A comparison of elastic constant C33, minimum optical phonon frequency, effective hole mass and volume per atom across crystals of space group P4/mmm

For 6 crystals of space group P4/mmm, we collect here the elastic constant C33, minimum optical phonon frequency, effective hole mass and volume per atom as obtained from r2SCAN calculations carried out in the unnamed plane-wave code.

| crystal | C33 (GPa) | min. optical phonon at Γ (cm⁻¹) | hole mass (mₑ) | volume per atom (Å³) |
|---|---|---|---|---|
| ScAlN2 | 409.23 | 157 | 0.3 | 10.008 |
| Tl2ICl | 41.58 | -32 | 0.3 | 39.381 |
| Ba2TiPbO6 | 262.96 | -310 | 1.3 | 14.251 |
| Ba3Hf2PbO9 | 295.47 | 67 | 0.6 | 14.938 |
| KLaHf2Se6 | 144.85 | -81 | 0.5 | 27.805 |
| LaSc2S4Cl | 80.06 | 49 | 0.6 | 28.672 |

Crystals with a higher elastic constant C33 tend to have a smaller volume per atom. Not every pair follows this pattern. Although Ba3Hf2PbO9 has a higher elastic constant C33 than Ba2TiPbO6, 295.47 GPa versus 262.96 GPa, its volume per atom of 14.938 Å³ is larger than that of Ba2TiPbO6, which is 14.251 Å³. Among these crystals, ScAlN2 has the highest elastic constant C33, at 409.23 GPa, while Tl2ICl has the lowest, at 41.58 GPa. A negative entry in this table of phonon frequencies should be read as an imaginary frequency. Such a frequency indicates that the structure is not stable in this form.